# Calculated maximum atomic spin moment and density of states near the Fermi level of films with (001) faces that contain nickel

For 10 films with (001) faces that contain nickel, the maximum atomic spin moment and density of states near the Fermi level given here were calculated with PBEsol, using Quantum ESPRESSO.

| crystal | crystal structure | film | max. spin moment of an atom (μB) | DOS within 0.2 eV of the Fermi level (states/eV per atom) |
|---|---|---|---|---|
| Ni3S2O(001) | – | 14 Å, O at the surface | 1.09 | 0.7 |
| Al2NiPt3(001) | – | 7 Å, Ni at the surface | 0.24 | 0.8 |
| Fe2CoNi(001) | Cmcm | 6.1 Å | 2.86 | 0.9 |
| FeNi2(001) | P2/m | 12.1 Å | 2.84 | 1.0 |
| FeNi(001) | C2/m | 4.3 Å | 2.86 | 1.0 |
| CoNiCu(001) | – | 11 Å, Ni at the surface | 1.72 | 1.1 |
| Co3Ni(001) | – | 14 Å, Ni at the surface | 1.74 | 1.2 |
| CoNi2CuIr(001) | – | 12 Å, Ir at the surface | 1.75 | 1.3 |
| Co3NiPd(001) | – | 8 Å, Ni at the surface | 1.93 | 1.3 |
| CoNi(001) | Fd-3m | 3.5 Å | 1.88 | 1.3 |

For the 6 crystals in the table that contain cobalt, the mean density of states near the Fermi level comes to 1.2 states/eV per atom. The remaining crystals have a mean of 0.9 states/eV per atom. For the crystals listed, the maximum atomic spin moment and the density of states near the Fermi level appear to be unrelated in any clear way.